A table of band gap, density and volume per atom for crystals that contain strontium

For 13 crystals that contain strontium, the band gap, density and volume per atom were calculated with r2SCAN. The calculations were done in VASP. The table shows the results. Unlike the other values, the mean atomic mass is not a result of the calculations. It is taken from the formula.

```
crystal            structure  mean atomic mass (u)  band gap (eV)  density (g/cm³)  volume per atom (Å³)
SrLaBi                  Imm2                 145.2          0.000              6.6                  36.7
SrAlGa                 P-6m2                  61.4          0.000              3.8                  26.8
SrMg               CsCl type                  56.0          0.000              2.5                  36.9
SrFeO3      cubic perovskite                  38.3          0.000              5.6                  11.3
BaSrPb2O6               P4mm                  73.5          0.000              7.8                  15.6
Sr6Si2SO                C2/m                  63.0          0.923              3.5                  29.7
SrMnO3              P6_3/mmc                  38.1          1.140              5.1                  12.4
SrZrO3                  Imma                  45.4          1.739              4.9                  15.5
BaSrHfTiO6            P4/mmm                  54.7          2.218              6.8                  13.3
SrCaOsH6               F-43m                  36.0          2.915              5.2                  11.4
Na2SrSnS4              I-42m                  47.6          2.964              3.1                  25.4
KSrI3                 P4/mbm                 101.5          4.087              3.4                  48.9
SrCaHfSnO6              Pmmm                  52.1          4.369              6.4                  13.4
```

The volume per atom ranges from 11.3 Å³ for SrFeO3 to 48.9 Å³ for KSrI3. In most cases, a higher mean atomic mass goes with a larger volume per atom. Comparing BaSrPb2O6 and SrMg shows an exception. The mean atomic mass is higher for BaSrPb2O6 (73.5 u) than for SrMg (56.0 u). The volume per atom, however, is smaller for BaSrPb2O6 (15.6 Å³) than for SrMg (36.9 Å³). The 7 crystals that contain oxygen have a mean volume per atom of 15.9 Å³. The other crystals have a mean volume per atom of 31.0 Å³.